**Bulk modulus and Young's modulus of crystals of space group P6_3/mmc that contain germanium**

Each row of the table is one of 11 crystals of space group P6_3/mmc that contain germanium. The columns give the bulk modulus and Young's modulus. These are results of MACE-MPA-0 calculations in MACE.

```
crystal  bulk modulus (GPa)  Young's modulus (GPa)
W2GeC                   227                    220
Ti2InGe                  97                     77
TiGe                     92                     66
CoIrGe                  273                    205
LiAgGe                   59                     53
VCoGe                   186                    151
TaGe                    115                     46
LiAuGe                   73                     63
Ru3Ge                   273                    165
Cr2AlGe                  84                     77
LaMoGe3                 113                    134
```

The Young's modulus and the bulk modulus tend to rise together. There may be exceptions. The tendency does not hold for Cr2AlGe and TaGe. The Young's modulus of Cr2AlGe is 77 GPa, that of TaGe is 46 GPa. The bulk modulus of Cr2AlGe is 84 GPa, that of TaGe is 115 GPa, so it is lower for Cr2AlGe.